The densities of states near the Fermi level shown here for 10 crystals of space group P-6m2 that contain tin come from PBEsol calculations run in FLEUR MaX-R8.1. The mean atomic mass is taken from the formula rather than from the calculations.

```json
[
  {"crystal": "ZnCr4SnC2", "DOS within 0.2 eV of the Fermi level (states/eV per atom)": 1.0, "mean atomic mass (u)": 52.01},
  {"crystal": "Zr2SnO3", "DOS within 0.2 eV of the Fermi level (states/eV per atom)": 0.5, "mean atomic mass (u)": 58.19},
  {"crystal": "Mn3Fe3Sn2", "DOS within 0.2 eV of the Fermi level (states/eV per atom)": 0.8, "mean atomic mass (u)": 71.22},
  {"crystal": "Fe3Ni3Sn2", "DOS within 0.2 eV of the Fermi level (states/eV per atom)": 0.8, "mean atomic mass (u)": 72.63},
  {"crystal": "Cu5Sn", "DOS within 0.2 eV of the Fermi level (states/eV per atom)": 0.3, "mean atomic mass (u)": 72.74},
  {"crystal": "Ni2CuSn", "DOS within 0.2 eV of the Fermi level (states/eV per atom)": 0.6, "mean atomic mass (u)": 74.91},
  {"crystal": "GeSn", "DOS within 0.2 eV of the Fermi level (states/eV per atom)": 0.1, "mean atomic mass (u)": 95.67},
  {"crystal": "CuPd2Sn", "DOS within 0.2 eV of the Fermi level (states/eV per atom)": 0.4, "mean atomic mass (u)": 98.77},
  {"crystal": "Cu3Au3Sn2", "DOS within 0.2 eV of the Fermi level (states/eV per atom)": 0.3, "mean atomic mass (u)": 127.37},
  {"crystal": "Ag3Au3Sn2", "DOS within 0.2 eV of the Fermi level (states/eV per atom)": 0.3, "mean atomic mass (u)": 143.99}
]
```

Crystals with a higher mean atomic mass tend to have a lower density of states near the Fermi level. Fe3Ni3Sn2 and Zr2SnO3 go against the trend. With 72.63 u against 58.19 u, Fe3Ni3Sn2 has the higher mean atomic mass, yet its density of states near the Fermi level of 0.8 states/eV per atom is higher than the 0.5 states/eV per atom of Zr2SnO3. Fe3Ni3Sn2 and Cu5Sn nearly match in mean atomic mass (72.63 u and 72.74 u), while their values of density of states near the Fermi level, 0.8 states/eV per atom and 0.3 states/eV per atom, are clearly apart.